We ran PW91 calculations in GPAW on 8 crystals that contain chlorine, and the table shows the resulting band gaps. The geometries were taken from an earlier relaxation with PBE+D3(BJ). While the other values are calculated, the mean atomic mass is read off from the composition given by the formula.

```
crystal          band gap (eV)  mean atomic mass (u)
InTeCl (P6_3mc)            0.6                 92.62
YTeCl (P6_3mc)             1.4                 83.99
YTaCl8 (P2)                2.0                 55.35
ScTaCl8 (P2)               2.0                 50.95
LaTaCl8 (P2)               2.1                 60.35
TaInCl8 (P2)               2.6                 57.94
Mg2Br3Cl (Cm)              4.6                 53.96
Mg2BrCl3 (Cm)              5.0                 39.14
```

Of all the crystals in the table, Mg2BrCl3 has the largest band gap at 5.0 eV, while InTeCl has the smallest at 0.6 eV. There is a general tendency for the band gap to be smaller in crystals whose mean atomic mass is higher, with some exceptions. TaInCl8 and ScTaCl8 break the pattern: TaInCl8 has the higher mean atomic mass of the two (57.94 u versus 50.95 u), and still its band gap (2.6 eV) is larger than that of ScTaCl8 (2.0 eV).